Calculated values of electron affinity, minimum direct gap and ionisation energy are given below for 7 sheets that contain platinum. All were obtained with PBE using CP2K 2026.2. The calculations were performed on structures previously relaxed at the PBE+D3(BJ) level.

| crystal | form | electron affinity (eV) | minimum direct gap (eV) | ionisation energy (eV) |
|---|---|---|---|---|
| PtSe2 | parallel, Se over a deeper Se | 4.449 | 0.8 | 4.7 |
| Pt2SnSe6 | 2 layers | 4.578 | 0.8 | 5.1 |
| PtS2 | 4 layers | 4.838 | 1.0 | 5.3 |
| PtSnSe4 | 2 layers | 4.823 | 0.8 | 5.4 |
| HfPt2S6 | single layer | 4.824 | 1.4 | 6.2 |
| PtSnS4 | single layer | 4.933 | 1.8 | 6.2 |
| PtO2 | parallel, O over O | 5.365 | 2.0 | 6.9 |

The minimum direct gap is 0.8 eV for PtSnSe4 and 1.4 eV for HfPt2S6, a clear difference, even though the electron affinity is almost the same (4.823 eV and 4.824 eV). The minimum direct gap is mostly larger where the electron affinity is larger. Against this trend, the minimum direct gap of PtS2 (1.0 eV) is smaller than that of HfPt2S6 (1.4 eV), even though the electron affinity of PtS2 (4.838 eV) is larger than that of HfPt2S6 (4.824 eV). For the 3 crystals that contain selenium, the minimum direct gap averages 0.8 eV, whereas the remaining crystals average 1.6 eV.